Using EAM in LAMMPS 22 Jul 2025, we calculated the surface energy and mean nearest-neighbour distance of 9 films that contain tungsten, and the results are collected in the table below.

| crystal | crystal structure | film | surface energy (J/m²) | mean nearest-neighbour distance (Å) |
|---|---|---|---|---|
| Ta2WMo2(010) | Fmmm | 6.8 Å | 2.19 | 2.742 |
| TiW2(100) | C2/m | 15.7 Å | 2.24 | 2.705 |
| Ta2W2Mo(010) | Fmm2 | 6.8 Å | 2.24 | 2.747 |
| WMo(010) | Cmme | 8.9 Å | 2.36 | 2.714 |
| Ta8W(100) | I4/mmm | 9.8 Å | 2.38 | 2.798 |
| W2Mo5(001) | C2/m | 10.5 Å | 2.57 | 2.677 |
| TaW(100) | Cmmm | 11.2 Å | 2.65 | 2.760 |
| W3Mo2(100) | C2/m | 10.6 Å | 2.67 | 2.716 |
| TaW2(10-10) | CdI2 type | 7.9 Å | 2.82 | 2.713 |

Plotting the mean nearest-neighbour distance against the surface energy for these crystals would give a scatter with no clear trend. For mean nearest-neighbour distance, Ta8W(100) sits at the upper end of the table with 2.798 Å and W2Mo5(001) at the lower end with 2.677 Å.